Crystals that contain titanium and their shear modulus and Poisson's ratio

The table lists 13 crystals that contain titanium. For each one it gives the shear modulus and Poisson's ratio. All values were calculated with HSE06 in the unnamed plane-wave code. Keep in mind that some of these crystals exist only on paper. Calculations like these cannot tell whether all of them can be made.

```
crystal         structure  shear modulus (GPa)  Poisson's ratio
MgTiN2               P3m1                   43           0.3988
TiPtGe       half-Heusler                   72           0.3174
TiAl5Rh            P4/mmm                   73           0.2554
Ti7TaC4               R3m                   75           0.2994
Ti4Ni3PtGe4         P-43m                   87           0.2777
TiAlPt2            P4/mmm                   88           0.3171
HfTiAl4             F-43m                  102           0.1764
TiMoN                Imma                  104           0.3196
Ba2TiTaO6           Fm-3m                  106           0.2577
Ti2TaSi2           P4/mbm                  120           0.2294
TiAlWC              P-3m1                  136           0.1990
Ti3VC4             I4/mmm                  225           0.1952
Ti2VC3               Immm                  226           0.1986
```

Compare the Poisson's ratio and shear modulus columns. Mostly, where the Poisson's ratio is higher, the shear modulus is lower. Not all crystals follow it. TiMoN has a higher Poisson's ratio than TiAl5Rh, 0.3196 versus 0.2554. Its shear modulus, however, is higher: 104 GPa versus 73 GPa. Compare Ti2TaSi2 with HfTiAl4 as well. The Poisson's ratio is 0.2294 for Ti2TaSi2 and 0.1764 for HfTiAl4. So Ti2TaSi2 has the higher Poisson's ratio. But the shear modulus of Ti2TaSi2 (120 GPa) is higher than that of HfTiAl4 (102 GPa). This is a further exception. The shear modulus is highest for Ti2VC3 (226 GPa) and lowest for MgTiN2 (43 GPa). Compare TiAlWC and Ti2VC3. The Poisson's ratio is nearly equal (0.1990 and 0.1986). The shear modulus, however, is 136 GPa and 226 GPa.